**Volume per atom, elastic constant C12 and formation energy of crystals that contain cadmium**

The table below lists volume per atom, elastic constant C12 and formation energy for 8 crystals that contain cadmium, calculated with PET-OMat-S in UPET 0.3.1.

```
crystal             volume per atom (Å³)  C12 (GPa)  formation energy (eV/atom)
Cd3Cu3P4 (P-42m)                  19.679       57.3                      0.1682
CdPt7 (Fm-3m)                     15.960      196.0                     -0.1110
CdHg4S5 (I-4m2)                   26.806       25.8                     -0.2271
CdSnTeS (P4/mmm)                  27.243       43.3                     -0.2772
CdCuS2 (P3m1)                     21.545       52.5                     -0.3206
Mg4Zn3CdTe8 (R3m)                 32.873       26.2                     -0.6623
MgZn3CdSe5 (R3m)                  25.508       37.2                     -0.7827
Mg6Cd2Se3S5 (P3m1)                25.219       41.2                     -1.1743
```

Elastic constant C12 ranges from 25.8 GPa for CdHg4S5 to 196.0 GPa for CdPt7. Sorting by volume per atom roughly reverses the order by elastic constant C12, with a larger volume per atom usually meaning a lower elastic constant C12. Compare CdSnTeS with MgZn3CdSe5: volume per atom 27.243 Å³ against 25.508 Å³, so CdSnTeS has the larger volume per atom. Its elastic constant C12, 43.3 GPa, is still higher than the 37.2 GPa of MgZn3CdSe5.